# The density and minimum optical phonon frequency of crystals of space group P4/mmm that contain carbon

Listed below are 15 crystals of space group P4/mmm that contain carbon together with their density and minimum optical phonon frequency, as calculated with MACE-MPA-0 using MACE 0.3.16.

| crystal | density (g/cm³) | min. optical phonon at Γ (cm⁻¹) |
|---|---|---|
| TiNbC2 | 6.3 | 212 |
| ZrTiCN | 6.0 | 185 |
| ScNbC2 | 5.6 | 155 |
| TaNbC2 | 10.9 | 140 |
| HfNbCN | 10.7 | 134 |
| HfTaCN | 13.9 | 111 |
| HfVCN | 9.8 | 99 |
| V8CN | 5.8 | 76 |
| Y6ZnInC2 | 5.2 | 66 |
| AlCdNi6C2 | 7.7 | 60 |
| TaWC2 | 14.9 | 14 |
| Cd6PtRuC2 | 9.2 | -37 |
| ZrHfSiC | 7.9 | -64 |
| NaTi2SbC | 4.9 | -80 |
| Ca6As2TeC | 2.8 | -185 |

No clear trend connects the density with the minimum optical phonon frequency among these crystals.

In the phonon table, negative frequencies denote imaginary modes. An imaginary mode shows that the structure is not stable in this form.